Below are lattice parameter a and effective hole mass for 6 crystals of space group P31m. The values come from AM05 calculations run in SIESTA. Mean atomic mass is a property of the formula, not a result of these runs.

<table>
<tr><th>crystal</th><th>a (Å)</th><th>mean atomic mass (u)</th><th>hole mass (mₑ)</th></tr>
<tr><td>ScAl2In3N6</td><td>5.8871</td><td>44</td><td>0.566</td></tr>
<tr><td>Mg3Zn3TeSe5</td><td>7.2275</td><td>66</td><td>0.349</td></tr>
<tr><td>Zn6Te3Se2S</td><td>7.2003</td><td>80</td><td>0.232</td></tr>
<tr><td>Al5InSb6</td><td>7.6344</td><td>82</td><td>0.178</td></tr>
<tr><td>Mg3Zn3Te5Se</td><td>7.5610</td><td>82</td><td>0.369</td></tr>
<tr><td>Zn5CdTe6</td><td>7.5983</td><td>100</td><td>0.230</td></tr>
</table>

Crystals with a larger lattice parameter a mostly have a smaller effective hole mass. The tendency does not always hold. For Mg3Zn3Te5Se, the lattice parameter a is larger than for Zn6Te3Se2S (7.5610 Å against 7.2003 Å), and still its effective hole mass is larger (0.369 mₑ against 0.232 mₑ).